The following values are calculated, not measured: estimated Vickers hardness, band gap and Poisson's ratio for 10 crystals that contain phosphorus, obtained with r2SCAN in the unnamed code.

| crystal | estimated Vickers hardness (GPa) | band gap (eV) | Poisson's ratio |
|---|---|---|---|
| Ga6P5N (P31m) | 9.43 | 1.1 | 0.238 |
| AlGa3P4 (P-4m2) | 8.48 | 1.9 | 0.238 |
| Al3In3SbAs3P2 (P31m) | 5.29 | 1.2 | 0.276 |
| AlP (zinc blende) | 7.79 | 1.9 | 0.261 |
| Al2GaInP4 (Pm) | 7.00 | 1.6 | 0.265 |
| GaInAsP (I2_12_12_1) | 6.11 | 1.0 | 0.259 |
| In4SbAsP2 (Cm) | 4.31 | 0.0 | 0.286 |
| InBSbP (R3m) | 7.42 | 0.7 | 0.236 |
| In3AsP2 (P3m1) | 4.89 | 0.6 | 0.285 |
| Al3AsP2 (Imm2) | 7.46 | 1.8 | 0.258 |

Of the crystals listed, In4SbAsP2 has the highest Poisson's ratio, at 0.286, while InBSbP has the lowest, at 0.236. The estimated Vickers hardness and the Poisson's ratio broadly move in opposite directions. Crystals with a higher estimated Vickers hardness mostly have a lower Poisson's ratio.

This does not hold for AlP and InBSbP. Although the estimated Vickers hardness of AlP is higher (7.79 GPa compared with 7.42 GPa), its Poisson's ratio is higher (0.261 compared with 0.236). For the 5 crystals that contain arsenic, the Poisson's ratio averages 0.273. The remaining crystals average 0.248.